Films that contain phosphorus: mean nearest-neighbour distance, ionisation energy, electron affinity and band gap

This table lists the mean nearest-neighbour distance, ionisation energy, electron affinity and band gap of 8 films that contain phosphorus. The values were calculated with PBEsol in VASP 6.6.1.

```
crystal         crystal structure                    film  mean nearest-neighbour distance (Å)  ionisation energy (eV)  electron affinity (eV)  band gap (eV)
AlP(110)              zinc blende                   5.8 Å                                 2.34                   5.592                    5.26            0.3
Al4GaP5(100)                  I-4                   8.6 Å                                 2.32                   5.553                    4.91            0.6
AlInSbP(11-20)                R3m                   6.4 Å                                 2.47                   5.073                    4.80            0.3
GaP(11-20)               wurtzite                   5.7 Å                                 2.33                   5.677                    4.65            1.0
Al3Sb2P(100)                 Imm2                   8.4 Å                                 2.45                   5.166                    4.31            0.9
Ga3Sb2P(010)                 Imm2                  18.7 Å                                 2.45                   4.506                    4.28            0.2
B3P2N(110)                      –  10 Å, N at the surface                                 1.77                   4.914                    4.28            0.6
NaLiAsPN4(100)                I-4                   9.9 Å                                 1.79                   4.515                    3.24            1.3
```

The highest ionisation energy in the table belongs to GaP(11-20) (5.677 eV). The lowest ionisation energy belongs to Ga3Sb2P(010) (4.506 eV). Crystals with a higher ionisation energy tend to have a larger electron affinity as well. This is a general trend and not a strict rule. One exception can be seen when GaP(11-20) is compared with Al4GaP5(100). GaP(11-20) has the higher ionisation energy, 5.677 eV against 5.553 eV. But its electron affinity is smaller, 4.65 eV against 4.91 eV. The 4 crystals that contain aluminium have a mean ionisation energy of 5.346 eV. The other crystals have a mean ionisation energy of 4.903 eV. Ga3Sb2P(010) and NaLiAsPN4(100) have nearly the same ionisation energy, 4.506 eV and 4.515 eV. Their electron affinity, however, is clearly different: 4.28 eV against 3.24 eV.